## Lattice parameter b and shear modulus for a set of crystals of space group Cmm2 that contain arsenic

The table below lists the lattice parameter b and shear modulus of 7 crystals of space group Cmm2 that contain arsenic, all calculated with MACE-MPA-0 in MACE 0.3.16.

```
crystal	b (Å)	shear modulus (GPa)
AlIn3Sb2As2	8.9146	20
Al2In2Sb3As	8.9043	21
Al3InSb2As2	8.5776	26
Ga2In2AsP3	8.2007	33
Al2In2AsP3	8.1878	35
GaIn3As2N2	7.7714	23
Mg2Sb3AsO12	6.6162	98
```

The lattice parameter b and the shear modulus tend to move in opposite directions: a larger lattice parameter b mostly goes with a lower shear modulus. One case running against this is Ga2In2AsP3, whose lattice parameter b (8.2007 Å) exceeds that of GaIn3As2N2 (7.7714 Å) while its shear modulus (33 GPa) is higher than that of GaIn3As2N2 (23 GPa).